# Density and Young's modulus computed for crystals of space group R3m

We used UPET with PET-OMat-S to calculate the density and Young's modulus of 9 crystals of space group R3m, and the table summarizes what came out.

| crystal | density (g/cm³) | Young's modulus (GPa) |
|---|---|---|
| AgAuI2 | 6.535 | 17.46 |
| NiAgAsCl | 6.208 | 36.72 |
| GaIn3Sb2As2 | 5.328 | 56.38 |
| Li4In2CoPd | 5.630 | 59.91 |
| Li3GaIn | 3.975 | 62.31 |
| Ga4InSb4P | 5.142 | 63.50 |
| GaInSbAs | 5.244 | 66.03 |
| CaMgSi2Ge2 | 3.393 | 80.95 |
| Ga5As4P | 4.860 | 98.60 |

At one end of the range sits Ga5As4P, whose Young's modulus is 98.60 GPa, and at the other end sits AgAuI2, with 17.46 GPa. As a rule, though not in every case, the crystals with a higher density are those with a lower Young's modulus. GaInSbAs and Li3GaIn go against this tendency: with a density of 5.244 g/cm³, GaInSbAs exceeds Li3GaIn (3.975 g/cm³) in this respect, yet its Young's modulus, 66.03 GPa, is higher than that of Li3GaIn, 62.31 GPa. For the 5 crystals that contain gallium, the mean Young's modulus comes to 69.36 GPa, and for the rest it comes to 48.76 GPa.